### Table of transverse speed of sound, density and estimated Vickers hardness for crystals of space group Cm that contain arsenic

Listed here are 15 crystals of space group Cm that contain arsenic with their transverse speed of sound, density and estimated Vickers hardness, all calculated with PET-OMAD-S using UPET 0.3.1.

```
crystal	transverse speed of sound (km/s)	density (g/cm³)	estimated Vickers hardness (GPa)
InB7As3P5	4.619	4.303	13.9
AlGa4As3P2	2.952	4.540	6.0
Al2AsP	3.549	3.070	5.8
Al3As2P	3.382	3.288	5.7
Al4SbAs2P	3.068	3.603	5.1
Al2GaIn3As3P3	2.678	4.517	4.9
Al4Ga2Sb3As3	2.624	4.506	4.7
Al5In3Sb2As2P4	2.701	4.159	4.6
AlIn4As3P2	2.396	4.956	4.3
Ga3In3SbAs2P3	2.357	5.098	4.3
AlGa2InSb2As2	2.329	5.178	4.2
AlGaIn2SbAs3	2.300	5.182	4.1
Ga2In2SbAs3	2.167	5.550	3.9
GaIn4As5	2.164	5.539	3.9
In3SbAs2	2.007	5.626	3.4
```

On the whole, a higher density goes with a lower transverse speed of sound. One departure from the tendency involves InB7As3P5 and Al3As2P. Although InB7As3P5 has the higher density of the two, at 4.303 g/cm³ against 3.288 g/cm³, its transverse speed of sound of 4.619 km/s is higher than the 3.382 km/s of Al3As2P.

Another exception is found for AlGa4As3P2 and Al4Ga2Sb3As3. Of the two, AlGa4As3P2 has the higher density, at 4.540 g/cm³ against 4.506 g/cm³, but its transverse speed of sound (2.952 km/s) is higher than that of Al4Ga2Sb3As3 (2.624 km/s). The highest density in the table belongs to In3SbAs2, at 5.626 g/cm³, and the lowest to Al2AsP, at 3.070 g/cm³.